We calculated the outward shift of the neighbours and maximum shift of a host atom of 17 point defects in crystals that contain silicon with CHGNet 0.3.0 in the chgnet package. The results are collected in the table.

```
crystal     crystal structure                                                               defect  mean outward shift of neighbours (Å)  max. shift of a host atom (Å)
WMoSi3Ge                 P4mm                                   W-on-Mo antisite, cell of 24 atoms                                   0.0                           0.01
SiGe                     P3m1                    Ge-on-Si antisite (site 1 of 6), cell of 48 atoms                                   0.0                           0.06
Si                       R-3m  Si vacancy, +1% biaxial strain in the (111) plane, cell of 31 atoms                                   0.1                           0.07
Si9Ge                      Cm                           Si vacancy (site 8 of 9), cell of 29 atoms                                   0.1                           0.08
ZnSiN2                    R3m                                         Zn vacancy, cell of 27 atoms                                   0.0                           0.09
Si4GeSnN8                  Pm                    Ge-on-Si antisite (site 2 of 4), cell of 28 atoms                                   0.1                           0.09
Si2GeN4                  Imma                                         Ge vacancy, cell of 27 atoms                                   0.1                           0.11
Si5SnC6                    Cm                            C vacancy (site 1 of 6), cell of 35 atoms                                   0.2                           0.18
Si3Ge3N8                   Pm                           Ge vacancy (site 2 of 3), cell of 27 atoms                                   0.0                           0.18
Si5Sn                    Fmm2                    Si-on-Sn antisite (site 2 of 2), cell of 36 atoms                                  −0.2                           0.20
CrSi2                  P6_222                                         Si vacancy, cell of 26 atoms                                   0.0                           0.23
Si2SnC3                 I-4m2                                  Sn-on-Si antisite, cell of 30 atoms                                   0.2                           0.28
ZrSi5C6                    R3                    Zr-on-Si antisite (site 3 of 3), cell of 24 atoms                                   0.2                           0.28
Si5GeN8                    Pm                            N vacancy (site 1 of 8), cell of 27 atoms                                  −0.1                           0.46
HfSi2GeO8                 I-4                           Si vacancy (site 1 of 2), cell of 23 atoms                                   0.4                           0.49
Si2Ge3SnN8                 Pm                    Sn-on-Si antisite (site 1 of 2), cell of 28 atoms                                   0.2                           0.64
Si6GeSn3                  R3m                           Sn vacancy (site 3 of 3), cell of 29 atoms                                  −0.8                           2.44
```

In this set, the W-on-Mo antisite in WMoSi3Ge has the smallest maximum shift of a host atom, 0.01 Å, and the Sn vacancy in Si6GeSn3 the largest, 2.44 Å. For these crystals, the outward shift of the neighbours and the maximum shift of a host atom appear unrelated.